Films that contain nitrogen and their calculated surface energy, mean nearest-neighbour distance, work function and band gap

The table below collects the surface energy, mean nearest-neighbour distance, work function and band gap of 8 films that contain nitrogen, all of which were calculated at the PBE level with VASP 6.6.1.

| crystal | crystal structure | film | surface energy (J/m²) | mean nearest-neighbour distance (Å) | work function (eV) | band gap (eV) |
|---|---|---|---|---|---|---|
| TiN(110) | rock salt | 13.5 Å | 2.617 | 2.07 | 3.121 | 0.0 |
| VMoN2(11-20) | P-6m2 | 4.2 Å | 2.593 | 2.00 | 3.994 | 0.0 |
| Hf2NbN3(10-10) | P-3m1 | 5.5 Å | 2.368 | 2.07 | 4.109 | 0.0 |
| WMo3N2(100) | Imm2 | 6.3 Å | 2.038 | 2.08 | 3.951 | 0.0 |
| Nb2CN(11-20) | P3m1 | 8.2 Å | 1.435 | 2.01 | 3.837 | 0.0 |
| Zr5HfN6(100) | C2/m | 6.9 Å | 1.401 | 2.23 | 2.139 | 0.0 |
| InN(110) | rock salt | 10.0 Å | 1.392 | 2.27 | 4.454 | 0.0 |
| GaN(001) | rock salt | 6.4 Å | 0.834 | 2.11 | 4.669 | 0.0 |

The mean nearest-neighbour distance spans the range from 2.00 Å for VMoN2(11-20) to 2.27 Å for InN(110). In most of these crystals a larger mean nearest-neighbour distance is matched by a lower surface energy, although this holds as a tendency rather than a rule.

One pair that goes against it is TiN(110) and Nb2CN(11-20). Although TiN(110) has the larger mean nearest-neighbour distance, 2.07 Å compared with 2.01 Å, its surface energy of 2.617 J/m² is higher than the 1.435 J/m² of Nb2CN(11-20). VMoN2(11-20) and Nb2CN(11-20) have nearly the same mean nearest-neighbour distance, 2.00 Å and 2.01 Å, but clearly different surface energies, 2.593 J/m² and 1.435 J/m².